# Table of degree of spin polarisation near the Fermi level and formation energy for crystals that contain oxygen

The degree of spin polarisation near the Fermi level and formation energy shown here for 13 crystals that contain oxygen come from rev-vdW-DF2 calculations run in VASP. Whether every crystal listed here can actually be made is not settled by these calculations. Some are known only on paper.

```
crystal           structure  degree of spin polarisation (%)  formation energy (eV/atom)
Cr2SnPbO6              P4mm                              100                      −1.715
CdNiO4                 Amm2                               15                      −0.464
CrSiSnO6                 R3                              100                      −2.046
CdNiGe2O4                Cm                               15                      −1.051
CdCuGe2O4              P4mm                               15                      −0.880
Cr2TeI2O               Pmm2                               90                      −0.534
MnBiO3                 P4mm                               24                      −1.528
ZnCu2SnO5              P3m1                               30                      −1.053
Ti2AlFeO6              Pmm2                               16                      −2.341
CoNiBi2O6              P4mm                               40                      −1.161
MnBiO3     cubic perovskite                               29                      −1.503
CoH2O2                P-3m1                              100                      −0.860
Mn2SeI2O               Pmm2                               38                      −0.705
```

The 3 crystals that contain chromium have a mean degree of spin polarisation near the Fermi level of 97 %, the others one of 32 %. Formation energy shows no clear dependence on degree of spin polarisation near the Fermi level here.